For 8 films that contain oxygen, the table gives minimum direct gap, ionisation energy and electron affinity as calculated with PBE in CP2K. Before these calculations, all structures had been relaxed with PBEsol.

```
crystal        crystal structure    film  minimum direct gap (eV)  ionisation energy (eV)  electron affinity (eV)
TiO2(001)                   C2/m  12.5 Å                    2.821                   6.939                   4.426
Cu2O(111)                  Pn-3m  12.2 Å                    0.473                   4.777                   4.304
HfCdO3(11-20)                R3c   5.5 Å                    2.129                   5.943                   3.813
HfTiO4(010)               P2_1/m   7.7 Å                    3.901                   7.415                   3.527
Mg4ZnO5(110)                I4/m   4.7 Å                    2.149                   4.644                   2.812
LiNbO3(0001)                 R-3   4.7 Å                    4.072                   6.794                   2.723
Mg3ZnO4(110)              P4/mmm  10.6 Å                    2.903                   4.834                   2.406
BaSeO3(010)               P2_1/m   8.5 Å                    3.566                   5.957                   2.391
```

- Crystals with a higher ionisation energy mostly have a larger minimum direct gap as well.
- Exceptions exist. For TiO2(001), the ionisation energy is 6.939 eV and the minimum direct gap 2.821 eV, for BaSeO3(010) they are 5.957 eV and 3.566 eV, so the ionisation energy of TiO2(001) is higher while its minimum direct gap is smaller.
- LiNbO3(0001) has the largest minimum direct gap, 4.072 eV, and Cu2O(111) the smallest, 0.473 eV.
- The ionisation energy hardly differs between Cu2O(111) (4.777 eV) and Mg3ZnO4(110) (4.834 eV), while the minimum direct gap does (0.473 eV against 2.903 eV).